We ran PET-MAD-S 1.6 calculations in UPET for 8 crystals of space group I-4m2. The table shows the resulting mean nearest-neighbour distance and basal-plane lattice thermal conductivity at 300 K. The mean atomic mass is taken from the formula. It is not a result of the calculations.

```
crystal    mean nearest-neighbour distance (Å)  mean atomic mass (u)  basal-plane lattice thermal conductivity at 300 K (W/(m K))
GaB2P3                                   2.055                  30.7                                                          112
MgZn2O3                                  1.970                  33.8                                                           41
Al3Ga2P5                                 2.366                  37.5                                                           47
MgZn4S5                                  2.349                  44.6                                                           22
AlIn2N3                                  2.036                  49.8                                                           88
Al2GaAs2P                                2.422                  50.8                                                           40
AlGa2As3                                 2.455                  65.2                                                           36
Ga3SbP2                                  2.429                  65.5                                                           29
```

Crystals with a larger mean nearest-neighbour distance tend to have a higher mean atomic mass as well. Compare Al3Ga2P5 (mean nearest-neighbour distance 2.366 Å, mean atomic mass 37.5 u) with AlIn2N3 (mean nearest-neighbour distance 2.036 Å, mean atomic mass 49.8 u). Al3Ga2P5 has the larger mean nearest-neighbour distance, yet the lower mean atomic mass. Similar mean nearest-neighbour distance does not mean similar mean atomic mass. GaB2P3 has 2.055 Å and AlIn2N3 has 2.036 Å. But the mean atomic mass is 30.7 u for GaB2P3 and 49.8 u for AlIn2N3.